### Computed mean nearest-neighbour distance and surface energy for a set of films with (11-20) faces

Calculated values (PET-MAD-S 1.6+D3(BJ), UPET 0.3.1) of the mean nearest-neighbour distance and surface energy for 15 films with (11-20) faces follow.

```
crystal           crystal structure   film  mean nearest-neighbour distance (Å)  surface energy (J/m²)
InAlSb2(11-20)                  R3m  4.5 Å                               2.6631                    0.6
K5Br2Cl3(11-20)                R-3m  9.0 Å                               3.0792                    0.4
AlBN2(11-20)                   P3m1  8.6 Å                               1.5909                    1.3
ScAl2InN4(11-20)               R-3m  7.7 Å                               2.0172                    3.0
GaInN2(11-20)                  P3m1  6.7 Å                               1.9380                    1.6
Al2CS(11-20)                    R3m  5.2 Å                               1.9815                    1.6
Zn3Cd2S5(11-20)                 R3m  5.9 Å                               2.3163                    0.6
GaAl3N4(11-20)                 P3m1  4.7 Å                               1.8243                    2.6
AlInSbAs(11-20)                P3m1  4.3 Å                               2.5033                    0.6
CsRbTiF6(11-20)                P3m1  9.1 Å                               2.0841                    0.5
AlInP2(11-20)                   R3m  6.0 Å                               2.3765                    1.0
Cd2SeS(11-20)                  P3m1  8.6 Å                               2.5145                    0.5
BaMgC2O6(11-20)                R-3m  7.6 Å                               1.4908                    1.1
Al2InBP4(11-20)                P3m1  9.4 Å                               2.2099                    0.6
Ga2AsP(11-20)                  P3m1  3.9 Å                               2.3210                    0.7
```

Of all entries, ScAl2InN4(11-20) has the highest surface energy, at 3.0 J/m², and K5Br2Cl3(11-20) the lowest, at 0.4 J/m². Surface energy and mean nearest-neighbour distance tend to move in opposite directions in this table. An exception: ScAl2InN4(11-20), with surface energy 3.0 J/m², has a mean nearest-neighbour distance of 2.0172 Å, while BaMgC2O6(11-20), with surface energy 1.1 J/m², has 1.4908 Å. So ScAl2InN4(11-20) has the higher surface energy, but its mean nearest-neighbour distance is larger. Mean surface energy: 2.1 J/m² for the 4 crystals that contain nitrogen, 0.7 J/m² for the rest.